Below are 14 crystals that contain gold. Their mean nearest-neighbour distance and density come from calculations with LDA in VASP 6.6.1. We did not calculate the mean atomic mass. It comes directly from the formula of each crystal. The volumes here come from LDA, which usually gives slightly smaller volumes than measured. The densities are then slightly too high.

\begin{tabular}{lrrr}
\hline
crystal & mean nearest-neighbour distance (Å) & density (g/cm³) & mean atomic mass (u) \\
\hline
NaCu2Au2P4 (P-3m1) & 2.3151 & 6.7 & 74.21 \\
InAuTe2 (P-6m2) & 2.7564 & 7.2 & 141.75 \\
NaNi2Au2P4 (P-3m1) & 2.3068 & 7.3 & 73.13 \\
NaAu3S2 (Fd-3m) & 2.4754 & 9.7 & 113.00 \\
InAu3Se2 (Pmmm) & 2.6034 & 10.1 & 143.95 \\
CuAuSn2 (P3m1) & 2.6239 & 10.4 & 124.48 \\
LiCdNi4Au2 (Pmmm) & 2.5707 & 12.0 & 93.51 \\
Ag2AuSn (Heusler) & 2.8540 & 12.3 & 132.85 \\
Co3Au3Sn2 (R3m) & 2.5468 & 12.8 & 125.64 \\
LiCdAu2Pd4 (Pmmm) & 2.7155 & 13.0 & 117.37 \\
SrAu5 (P6/mmm) & 2.8465 & 14.7 & 178.75 \\
LiAu3 (I4/mmm) & 2.7630 & 15.9 & 149.46 \\
Au3Pt (Cu3Au type) & 2.8383 & 20.2 & 196.50 \\
Au3PtIr2 (P4mm) & 2.7149 & 20.9 & 195.07 \\
\hline
\end{tabular}

Ag2AuSn has the largest mean nearest-neighbour distance in the table, at 2.8540 Å. NaNi2Au2P4 has the smallest mean nearest-neighbour distance, at 2.3068 Å. There is a trend in the table. Crystals with a larger mean nearest-neighbour distance tend to have a higher mean atomic mass. Ag2AuSn does not fit the trend when compared with Au3PtIr2. It has the larger mean nearest-neighbour distance of the two (2.8540 Å and 2.7149 Å). However, its mean atomic mass is lower (132.85 u and 195.07 u).